### Bulk modulus, transverse speed of sound, density and volume per atom across crystals that contain gallium

Each row is one of 8 crystals that contain gallium, with its bulk modulus, transverse speed of sound, density and volume per atom as calculated with GFN1-xTB in tblite 0.8.0.

| crystal | structure | bulk modulus (GPa) | transverse speed of sound (km/s) | density (g/cm³) | volume per atom (Å³) |
|---|---|---|---|---|---|
| AlGa2In2AsP4 | Cm | 69.06 | 2.746 | 4.2 | 23.465 |
| ScAl4Ga2InP8 | Pm | 68.54 | 2.932 | 3.1 | 22.027 |
| Al4Ga2AsP5 | Cm | 66.17 | 3.476 | 3.0 | 21.799 |
| Al6GaAs6N | Cm | 66.17 | 2.683 | 4.1 | 20.130 |
| Al6GaAs6P | Cm | 65.78 | 2.775 | 3.9 | 21.896 |
| Al3Ga3As4P2 | P1 | 64.11 | 2.825 | 4.0 | 22.384 |
| Ga2AsP | P3m1 | 63.18 | 2.759 | 4.4 | 23.172 |
| Ga5SbAs3P | R3m | 58.53 | 2.305 | 4.9 | 24.654 |

Of all the crystals here, Al4Ga2AsP5 gives the highest transverse speed of sound, 3.476 km/s, and Ga5SbAs3P the lowest transverse speed of sound, 2.305 km/s. As a rough rule in this table, a higher transverse speed of sound goes along with a lower density, with some exceptions. One exception is Ga2AsP against Al6GaAs6N: Ga2AsP has the higher transverse speed of sound (2.759 km/s against 2.683 km/s), yet its density is higher, 4.4 g/cm³ against 4.1 g/cm³.